All values below are calculated results, not measurements: electron affinity, mean nearest-neighbour distance, ionisation energy and surface energy of 15 films with (11-20) faces, obtained with PBE using SIESTA 5.4.2.

\begin{tabular}{lrrrrrr}
\hline
crystal & crystal structure & film & electron affinity (eV) & mean nearest-neighbour distance (Å) & ionisation energy (eV) & surface energy (J/m²) \\
\hline
CsNaCl2(11-20) & R-3m & 6.7 Å & 0.8 & 2.94 & 5.02 & 0.2 \\
Na2BrCl(11-20) & R-3m & 10.4 Å & 1.7 & 2.82 & 5.68 & 0.3 \\
Na6SiTe(11-20) & P-6m2 & 10.6 Å & 1.9 & 3.02 & 1.97 & 0.3 \\
BaAg2S2(11-20) & P-3m1 & 4.4 Å & 2.3 & 2.62 & 3.76 & 0.5 \\
NaBeAs(11-20) & P6\_3/mmc & 3.8 Å & 2.3 & 2.34 & 4.00 & 0.9 \\
HfC(11-20) & P6\_3mc & 9.4 Å & 2.8 & 2.15 & 2.80 & 2.0 \\
KCrS2(11-20) & R-3m & 7.2 Å & 2.9 & 2.54 & 3.11 & 0.6 \\
Mg3Bi2(11-20) & P-3m1 & 4.7 Å & 3.2 & 2.94 & 4.34 & 0.4 \\
Pb2SeS(11-20) & R-3m & 8.6 Å & 3.3 & 2.83 & 4.55 & 0.3 \\
LiCuS(11-20) & P6\_3/mmc & 9.7 Å & 3.4 & 2.33 & 5.59 & 0.6 \\
CdS(11-20) & wurtzite & 6.2 Å & 3.8 & 2.52 & 5.97 & 0.4 \\
SnGeSiC(11-20) & R3m & 3.7 Å & 3.9 & 2.04 & 4.78 & 0.8 \\
NaBiTe2(11-20) & R-3m & 6.8 Å & 3.9 & 3.15 & 4.30 & 0.5 \\
MgSnAs2(11-20) & R3m & 4.3 Å & 4.1 & 2.58 & 5.34 & 0.4 \\
Ga2SbP(11-20) & P3m1 & 6.2 Å & 4.5 & 2.46 & 4.92 & 0.4 \\
\hline
\end{tabular}

In most cases, the crystal with the higher surface energy has the smaller mean nearest-neighbour distance. Compare NaBiTe2(11-20) with Na2BrCl(11-20): surface energy 0.5 J/m² against 0.3 J/m², so NaBiTe2(11-20) has the higher surface energy. Its mean nearest-neighbour distance, 3.15 Å, is still larger than the 2.82 Å of Na2BrCl(11-20). Mean nearest-neighbour distance ranges from 2.04 Å for SnGeSiC(11-20) to 3.15 Å for NaBiTe2(11-20).